Maximum zone-centre phonon frequency without LO shift, minimum optical phonon frequency and transverse speed of sound of crystals of space group R3m that contain antimony

For 8 crystals of space group R3m that contain antimony we calculated the maximum zone-centre phonon frequency without LO shift, minimum optical phonon frequency and transverse speed of sound with PET-OMat-S+D3(BJ), using UPET 0.3.1. The results are collected in the table below.

```
crystal      max. phonon at Γ, no LO shift (cm⁻¹)  min. optical phonon at Γ (cm⁻¹)  transverse speed of sound (km/s)
InBSbP                                      678.9                             69.1                              2.81
Al3In2SbAs4                                 365.6                             33.5                              2.54
Ga4InSbAs4                                  260.9                             32.3                              2.42
AlGa4Sb5                                    327.5                             32.0                              2.37
Al5BiSb4                                    327.9                             30.8                              2.42
Bi3Sb5                                      144.2                             29.7                              1.56
InAlSb2                                     306.8                             28.5                              2.00
Ga7Sb3As4                                   261.6                             27.8                              2.45
```

The transverse speed of sound spans a range from 1.56 km/s for Bi3Sb5 up to 2.81 km/s for InBSbP. The table shows a positive tendency between transverse speed of sound and maximum zone-centre phonon frequency without LO shift. A higher transverse speed of sound mostly comes with a higher maximum zone-centre phonon frequency without LO shift. A counterexample: Ga4InSbAs4 (transverse speed of sound 2.42 km/s, maximum zone-centre phonon frequency without LO shift 260.9 cm⁻¹) and InAlSb2 (transverse speed of sound 2.00 km/s, maximum zone-centre phonon frequency without LO shift 306.8 cm⁻¹). The transverse speed of sound of Ga4InSbAs4 is higher, yet its maximum zone-centre phonon frequency without LO shift is lower. The calculations cover structures regardless of whether they can be made. Some of these crystals exist only on paper.